This file covers 10 crystals of four elements. Their densities of states near the Fermi level are results of calculations with rVV10 in Quantum ESPRESSO, not measured values. Before the present calculations, each structure was relaxed with r2SCAN. The column of mean atomic mass is computed from composition, not from the calculations.

```
crystal,structure,mean atomic mass (u),DOS within 0.2 eV of the Fermi level (states/eV per atom)
ZrHfTaSi,Pm,119.7,0.91
BSbAsP,R3m,59.6,0.23
Zr2Ti2CN3,R3m,41.5,0.36
HfVCN,R3m,63.9,0.46
Ti2Mo2CN3,R3m,42.7,0.51
Al3Ga2AsN4,Imm2,35.1,0.11
ZrWMo2N4,P2/m,65.4,0.47
Hf2Ti2CN3,R3m,63.3,0.37
ZrVCN,R3m,42.0,0.46
TiTaSi2C4,P3m1,41.6,0.30
```

Crystals with a higher density of states near the Fermi level tend to have a higher mean atomic mass as well, although the relation is not strict. Ti2Mo2CN3 and HfVCN run against the tendency: with a density of states near the Fermi level of 0.51 states/eV per atom against 0.46 states/eV per atom, Ti2Mo2CN3 has the higher density of states near the Fermi level, whereas its mean atomic mass, 42.7 u against 63.9 u, is lower. Zr2Ti2CN3 and BSbAsP also do not follow the tendency. The density of states near the Fermi level of Zr2Ti2CN3 is 0.36 states/eV per atom and that of BSbAsP is 0.23 states/eV per atom, so Zr2Ti2CN3 has the higher density of states near the Fermi level. Its mean atomic mass, however, is 41.5 u, which is lower than the 59.6 u of BSbAsP. The 3 crystals that contain hafnium have a mean density of states near the Fermi level of 0.58 states/eV per atom, compared with 0.35 states/eV per atom for the others.

Users should be aware that some crystals in this set exist only on paper, and that calculations of this kind do not show whether every crystal can be made.